Calculated substitution energy and change in volume per atom of niobium-doped crystals

We calculate the substitution energy and change in volume per atom of 12 niobium-doped crystals with r2SCAN+D3(BJ) in VASP, and the following table reports the results.

| crystal | crystal structure | defect | substitution energy (eV) | change in volume (%) |
|---|---|---|---|---|
| ZrHfTeS3 | P3m1 | Nb-doped, cell of 24 atoms | 2.640 | −1.84 |
| TiTe2 | CdI2 type | Nb-doped, cell of 27 atoms | 1.086 | −0.09 |
| TiMoSeS3 | P3m1 | Nb-doped, cell of 24 atoms | 0.776 | 0.22 |
| ZrHfTeSe3 | Pm | Nb-doped, cell of 24 atoms | 2.375 | −2.25 |
| WMoTe2Se2 | P3m1 | Nb-doped, cell of 24 atoms | −1.265 | 0.43 |
| ZrHfTe2Se2 | P-3m1 | Nb-doped, cell of 24 atoms | 1.524 | −1.96 |
| WMoTeSe3 | P3m1 | Nb-doped, cell of 24 atoms | −1.013 | 0.62 |
| ZrTiS4 | P-3m1 | Nb-doped, cell of 24 atoms | 1.864 | −2.56 |
| W2TeSeS2 | P3m1 | Nb-doped, cell of 24 atoms | −1.080 | 0.72 |
| WMoSeS3 | P3m1 | Nb-doped, cell of 24 atoms | −1.034 | 0.34 |
| GeSn2Se6 | P-3m1 | Nb-doped, cell of 36 atoms | −1.036 | −0.53 |
| Ta2Se | P4/nmm | Nb-doped, cell of 24 atoms | −0.288 | −0.07 |

The change in volume per atom spans a range from −2.56 % for Nb-doped ZrTiS4 to 0.72 % for Nb-doped W2TeSeS2. A higher substitution energy tends to go with a smaller change in volume per atom in this table. Compare Nb-doped TiMoSeS3 with Nb-doped GeSn2Se6. The substitution energy of Nb-doped TiMoSeS3 is higher (0.776 eV against −1.036 eV), while its change in volume per atom is larger (0.22 % against −0.53 %). For the 4 crystals that contain zirconium, the change in volume per atom averages −2.15 %. The remaining crystals average 0.20 %.